Minimum direct gap and ionisation energy of films with (11-20) faces that contain sulfur

Recorded below are the minimum direct gap and ionisation energy of 12 films with (11-20) faces that contain sulfur. Every value was calculated with HSEsol using VASP 6.6.1. Geometries were taken from a prior relaxation with PBE.

\begin{tabular}{lrrrr}
\hline
crystal & crystal structure & film & minimum direct gap (eV) & ionisation energy (eV) \\
\hline
MgZnSeS(11-20) & P3m1 & 4.1 Å & 4.066 & 7.1 \\
Al2CS(11-20) & R3m & 3.5 Å & 2.693 & 5.5 \\
Sn2Pb3Se3S2(11-20) & R-3m & 8.6 Å & 1.595 & 5.0 \\
Cd2SeS(11-20) & P3m1 & 6.4 Å & 2.714 & 6.6 \\
Hg2SeS(11-20) & P3m1 & 6.5 Å & 1.891 & 6.3 \\
PbSnS2(11-20) & R-3m & 4.2 Å & 2.190 & 5.3 \\
CdHgSeS(11-20) & P3m1 & 8.6 Å & 1.944 & 6.4 \\
Sn2SeS(11-20) & R-3m & 8.4 Å & 1.508 & 5.1 \\
NaYbS2(11-20) & R-3m & 5.9 Å & 2.741 & 5.2 \\
Mg2SeS(11-20) & P3m1 & 10.3 Å & 3.824 & 6.9 \\
SnPb2SeS2(11-20) & P3m1 & 8.5 Å & 1.805 & 4.9 \\
SnPbTeS(11-20) & R3m & 6.6 Å & 1.082 & 4.8 \\
\hline
\end{tabular}

Sorting the table by minimum direct gap shows the ionisation energy increasing for the most part. An exception is NaYbS2(11-20): its minimum direct gap is larger than that of CdHgSeS(11-20) (2.741 eV against 1.944 eV), yet its ionisation energy is lower (5.2 eV against 6.4 eV). The same holds for PbSnS2(11-20) relative to Hg2SeS(11-20). Its minimum direct gap is larger (2.190 eV against 1.891 eV), while its ionisation energy is lower (5.3 eV against 6.3 eV).